## Density, volume per atom and band gap of crystals of space group I-42m

Calculation setup: r2SCAN+rVV10, code unnamed. The table gives density, volume per atom and band gap for 17 crystals of space group I-42m. The average atomic mass column is taken from the chemical formula, not computed.

| crystal | density (g/cm³) | volume per atom (Å³) | mean atomic mass (u) | band gap (eV) |
|---|---|---|---|---|
| ZnBe3O4 | 4.12 | 7.88 | 19.55 | 5.15 |
| ZrHf3O8 | 9.46 | 11.04 | 62.89 | 5.02 |
| Li3PS4 | 1.94 | 19.22 | 22.50 | 3.25 |
| Mg2AlAgS4 | 2.98 | 21.74 | 38.96 | 2.93 |
| KLaTi2O6 | 5.21 | 11.78 | 36.97 | 2.35 |
| Zn2AlAgTe4 | 5.52 | 29.16 | 97.00 | 1.62 |
| AlGaAg2S4 | 4.35 | 21.03 | 55.09 | 1.56 |
| KPb2BiO6 | 8.66 | 14.54 | 75.85 | 1.23 |
| Al4SbAsP2 | 3.31 | 22.97 | 45.82 | 1.20 |
| Ga4SbAsP2 | 4.94 | 22.59 | 67.19 | 1.00 |
| In4SbAsP2 | 5.27 | 28.25 | 89.74 | 0.36 |
| CdCu2SnS4 | 4.83 | 20.91 | 60.81 | 0.28 |
| Cu3SbTe4 | 6.22 | 27.44 | 102.85 | 0.00 |
| NiPb3P4 | 6.69 | 24.94 | 100.52 | 0.00 |
| AlNi2AgTe4 | 6.07 | 26.06 | 95.33 | 0.00 |
| SrLaTi2O6 | 5.81 | 11.94 | 41.83 | 0.00 |
| AlCu2AgTe4 | 5.89 | 27.23 | 96.54 | 0.00 |

Band gap decreases steadily down the group: Al4SbAsP2 1.20 eV, Ga4SbAsP2 1.00 eV, In4SbAsP2 0.36 eV. As mean atomic mass goes up, band gap mostly goes down: entries with a higher mean atomic mass usually show a smaller band gap. Zn2AlAgTe4 and SrLaTi2O6 do not fit the tendency. The mean atomic mass of Zn2AlAgTe4 is higher (97.00 u against 41.83 u), while its band gap is larger (1.62 eV against 0.00 eV). The 3 crystals that contain copper have a mean band gap of 0.09 eV, the rest a mean of 1.83 eV.